# Calculated maximum shift of a host atom, outward shift of the neighbours and defect formation energy for point defects in crystals that contain hafnium

Below you find the maximum shift of a host atom, outward shift of the neighbours and defect formation energy of 15 point defects in crystals that contain hafnium. None of these values were measured. They were calculated with MACE-MPA-0 in MACE 0.3.16.

```
crystal	crystal structure	defect	max. shift of a host atom (Å)	mean outward shift of neighbours (Å)	defect formation energy (eV)
HfTiO4	I-4m2	O vacancy (next to 1 Hf and 2 Ti), cell of 29 atoms	0.33	0.3	5.08
HfSi7C8	Pm	Si-on-C antisite (site 2 of 8), cell of 32 atoms	0.42	0.3	3.20
BaHfCCl	R3m	C vacancy, cell of 27 atoms	0.21	0.2	2.20
Sr2HfSnO6	I4/m	Sr vacancy, cell of 29 atoms	0.27	0.1	8.06
Hf3Ti3C2N4	Cm	C vacancy (next to 2 Hf and 4 Ti), cell of 35 atoms	0.19	0.1	1.78
HfN	NiAs type	Hf vacancy, −3% biaxial strain in the (0001) plane, cell of 35 atoms	0.08	0.1	2.80
Ba2HfTiO6	Amm2	O vacancy (next to 1 Hf and 1 Ti), cell of 29 atoms	0.12	0.1	5.82
Hf2SnC	P6_3/mmc	Hf-on-Sn antisite, cell of 32 atoms	0.05	0.0	1.44
Hf2Ti2CN3	R-3m	Ti-on-Hf antisite, cell of 32 atoms	0.04	0.0	0.09
HfTi3Be4Si4	P2/m	Ti vacancy (site 3 of 3), cell of 23 atoms	0.09	0.0	2.97
Hf4TaC5	I4/m	Ta-on-Hf antisite, cell of 30 atoms	0.04	0.0	0.60
Hf4Te4SeS3	–	Se-on-Te antisite (site 1 of 2), sheet, cell of 36 atoms	0.05	0.0	-0.70
Hf3MoC4	R-3m	Mo-on-Hf antisite (site 1 of 2), cell of 32 atoms	0.13	0.0	2.34
Hf3TiO8	I-42m	Ti-on-Hf antisite (8-fold site), cell of 24 atoms	0.10	-0.1	2.79
Zr2HfSnS8	C2/m	Zr vacancy, cell of 23 atoms	0.97	-0.2	6.28
```

The defect formation energy and the maximum shift of a host atom tend to move together. Where the defect formation energy is higher, the maximum shift of a host atom is usually larger too. A few crystals may not follow this. The trend has exceptions, and the Hf vacancy in HfN and the C vacancy in Hf3Ti3C2N4 are one example. The Hf vacancy in HfN has a higher defect formation energy than the C vacancy in Hf3Ti3C2N4 (2.80 eV versus 1.78 eV). Still, the maximum shift of a host atom of the Hf vacancy in HfN is smaller (0.08 Å versus 0.19 Å). Take the 3 crystals that contain tin. Their maximum shift of a host atom averages 0.43 Å. The other crystals average 0.15 Å. The defects are neutral. Their energies refer to exchanging atoms with the pure elements.